Computed values of band gap, effective hole mass and effective electron mass for crystals that contain lithium

We start with 6 crystals that contain lithium. Their band gap, effective hole mass and effective electron mass were calculated with PBE in GPAW, and the table shows the results. Keep in mind that a different method, r2SCAN, was used to relax the crystal structures before these calculations were done.

| crystal | structure | band gap (eV) | hole mass (mₑ) | electron mass (mₑ) |
|---|---|---|---|---|
| Li6BiSb | P4/mmm | 0.4 | 0.2 | 0.320 |
| CsLiAu2Cl6 | I-4m2 | 0.5 | 0.2 | 0.161 |
| LiTlCl3 | Fm-3m | 0.8 | 0.6 | 0.272 |
| Li2AsPS6 | Cm | 1.4 | 1.1 | 2.186 |
| K2LiVS4 | Fddd | 1.6 | 2.0 | 1.714 |
| LiBrO3 | R3m | 3.8 | 1.1 | 0.844 |

Crystals with a larger effective hole mass tend to have a larger effective electron mass as well, although the trend is not strict. One exception is worth pointing out: LiTlCl3 has a larger effective hole mass than Li6BiSb (0.6 mₑ against 0.2 mₑ), but its effective electron mass is smaller, 0.272 mₑ compared with 0.320 mₑ. At one end of the range is Li2AsPS6, whose effective electron mass is largest in the table at 2.186 mₑ, and at the other end is CsLiAu2Cl6, whose effective electron mass is smallest, at 0.161 mₑ.